Young's modulus, density and volume per atom of crystals that contain silver

Here you will find calculated values of the Young's modulus, density and volume per atom for 14 crystals that contain silver. The calculations were done with PBE in SIESTA.

| crystal | structure | Young's modulus (GPa) | density (g/cm³) | volume per atom (Å³) |
|---|---|---|---|---|
| AlAgS2 | I-42d | 36.00 | 3.8 | 21.8 |
| TaAgRu2 | Heusler | 175.63 | 13.0 | 15.7 |
| InAgO2 | R-3m | 65.86 | 6.8 | 15.6 |
| FeAgAs | P4/nmm | 101.84 | 8.4 | 15.8 |
| Ca4Li2CdAg | R-3m | 36.01 | 2.9 | 27.9 |
| NaLi2AgSe2 | P-4m2 | 35.23 | 3.8 | 22.0 |
| AlAgTe2 | I-42d | 47.28 | 5.1 | 31.5 |
| LiAg3Cl4 | C2/m | 25.44 | 4.6 | 21.1 |
| LiAgO | P4/mmm | 89.07 | 5.8 | 12.5 |
| InAg3 | Cu3Au type | 63.45 | 9.5 | 19.2 |
| ZnAgPt2 | P4/mmm | 156.35 | 15.0 | 15.6 |
| LiAgSe | half-Heusler | 40.01 | 5.1 | 21.1 |
| Mg3ScAg4 | Im-3m | 73.43 | 5.9 | 19.2 |
| Li2Cu2AgCl5 | C2/m | 17.29 | 3.3 | 21.7 |

Of all crystals in the table, TaAgRu2 has the highest Young's modulus (175.63 GPa) and Li2Cu2AgCl5 the lowest (17.29 GPa). Looking at the Young's modulus and the density side by side, the two tend to rise together. Compare Ca4Li2CdAg with LiAg3Cl4. Although Ca4Li2CdAg has the higher Young's modulus (36.01 GPa, against 25.44 GPa for LiAg3Cl4), its density of 2.9 g/cm³ is lower than the 4.6 g/cm³ of LiAg3Cl4. LiAgO and InAg3 also go against the tendency. Of the two, LiAgO has the higher Young's modulus (89.07 GPa versus 63.45 GPa), and still its density is lower, with 5.8 g/cm³ for LiAgO against 9.5 g/cm³ for InAg3. If the table is split into the 6 crystals that contain lithium and the rest, the mean Young's modulus is 40.51 GPa for the first group and 89.98 GPa for the second.